The values in the table are not measured but calculated: band gaps for 9 crystals of space group Fm-3m that contain bromine, obtained with PBE in GPAW 26.7.0. The crystal structures used here had been relaxed beforehand with r2SCAN. The mean atomic mass is not a result of the calculations. It follows directly from the chemical formula.

<table>
<tr><th>crystal</th><th>mean atomic mass (u)</th><th>band gap (eV)</th></tr>
<tr><td>Cs2NaYBr6</td><td>85.71</td><td>4.2</td></tr>
<tr><td>Cs2SnBr6</td><td>95.99</td><td>1.4</td></tr>
<tr><td>YAg3Br6</td><td>89.19</td><td>0.2</td></tr>
<tr><td>Na3YBr6</td><td>63.73</td><td>3.1</td></tr>
<tr><td>Li6VBr8</td><td>48.79</td><td>1.4</td></tr>
<tr><td>K2CuSbBr6</td><td>74.29</td><td>0.3</td></tr>
<tr><td>Rb2SnBr6</td><td>85.45</td><td>1.3</td></tr>
<tr><td>Cs3LuBr6</td><td>105.31</td><td>4.1</td></tr>
<tr><td>Li6VBr2Cl6</td><td>31.01</td><td>1.6</td></tr>
</table>

The largest band gap in the table is that of Cs2NaYBr6, at 4.2 eV. At the other end stands YAg3Br6, with 0.2 eV. Comparing the mean atomic mass and the band gap column, we find no clear trend between them.